We consider 6 films that contain copper. Their mean nearest-neighbour distance and work function were calculated at the vdW-DF-C09 level with SIESTA 5.4.2 and are listed in the table.

| crystal | crystal structure | film | mean nearest-neighbour distance (Å) | work function (eV) |
|---|---|---|---|---|
| Ni2Cu5(100) | C2/m | 8.2 Å | 2.4495 | 4.57 |
| Li4Cd2CuAg(110) | – | 9 Å, Cu at the surface | 2.6420 | 3.28 |
| Ni2Cu2Au(001) | – | 12 Å, Au at the surface | 2.4675 | 5.24 |
| Ni2Cu3(001) | – | 12 Å, Cu at the surface | 2.4571 | 4.76 |
| Ni2Cu2Ag(001) | – | 12 Å, Ag at the surface | 2.4615 | 4.48 |
| Ni2Cu2Rh(001) | – | 12 Å, Rh at the surface | 2.4733 | 4.97 |

The largest work function in the table belongs to Ni2Cu2Au(001) (5.24 eV), and the smallest to Li4Cd2CuAg(110) (3.28 eV). No systematic connection between the work function and the mean nearest-neighbour distance is apparent in these results.